## Surface energy, band gap and mean nearest-neighbour distance across films that contain strontium

Here are 10 films that contain strontium, each with its surface energy, band gap and mean nearest-neighbour distance. The numbers come from calculations with PBE, run in GPAW.

| crystal | crystal structure | film | surface energy (J/m²) | band gap (eV) | mean nearest-neighbour distance (Å) |
|---|---|---|---|---|---|
| Sr3Ca(111) | Cu3Au type | 6.8 Å | 0.354 | 0.000 | 3.96 |
| Sr2Ge(110) | Pnma | 4.4 Å | 0.469 | 0.000 | 3.12 |
| SrBr2(100) | Pnma | 17.3 Å | 0.102 | 4.432 | 3.11 |
| SrS(001) | rock salt | 12.1 Å | 0.382 | 2.590 | 2.99 |
| SrTe2(001) | Pa-3 | 15.9 Å | 0.220 | 1.530 | 2.97 |
| SrAl4(100) | I4/mmm | 6.7 Å | 0.838 | 0.000 | 2.83 |
| SrSi2(001) | P4_332 | 6.6 Å | 0.814 | 0.000 | 2.64 |
| SrNi2As2(101) | I4/mmm | 7.7 Å | 0.667 | 0.000 | 2.47 |
| SrF2(311) | fluorite | 8.8 Å | 0.855 | 5.031 | 2.38 |
| SrB6(110) | Pm-3m | 5.9 Å | 2.769 | 0.000 | 1.86 |

The surface energy is highest for SrB6(110) (2.769 J/m²) and lowest for SrBr2(100) (0.102 J/m²). In most cases, the crystals with the larger mean nearest-neighbour distance show the lower surface energy. Sr2Ge(110) and SrTe2(001) break the pattern. The mean nearest-neighbour distance of Sr2Ge(110), 3.12 Å, is larger than the 2.97 Å of SrTe2(001). Even so, its surface energy is higher: 0.469 J/m² against 0.220 J/m².